The volume per atom and density of states near the Fermi level listed here for 8 crystals that contain copper are calculated values (PBEsol, GPAW). Unlike the other columns, the mean atomic mass is fixed by the formula alone.

```
crystal     structure  mean atomic mass (u)  volume per atom (Å³)  DOS within 0.2 eV of the Fermi level (states/eV per atom)
Cu3NF3          Pm-3m                  37.4                10.239                                                      0.642
Ni2CuSn          Ama2                  74.9                12.820                                                      0.583
In3Ni2Cu         Cmmm                  87.6                17.081                                                      0.429
InCuSn2          Pmma                 103.9                23.297                                                      0.406
LuInCu2       Heusler                 104.2                16.773                                                      0.331
CuAg5Sn2           Pm                 105.0                17.480                                                      0.262
CuAgHgPbS4        I-4                  88.4                23.178                                                      0.225
BaInCuH6        F-43m                  35.7                12.568                                                      0.126
```

- Of all entries, InCuSn2 reaches the largest volume per atom, 23.297 Å³, while Cu3NF3 has the smallest volume per atom, 10.239 Å³.
- Sorting by mean atomic mass roughly sorts by volume per atom as well, with larger volumes per atom mostly among crystals of higher mean atomic mass.
- An exception: LuInCu2 has a higher mean atomic mass than CuAgHgPbS4 (104.2 u against 88.4 u), yet its volume per atom is smaller (16.773 Å³ against 23.178 Å³).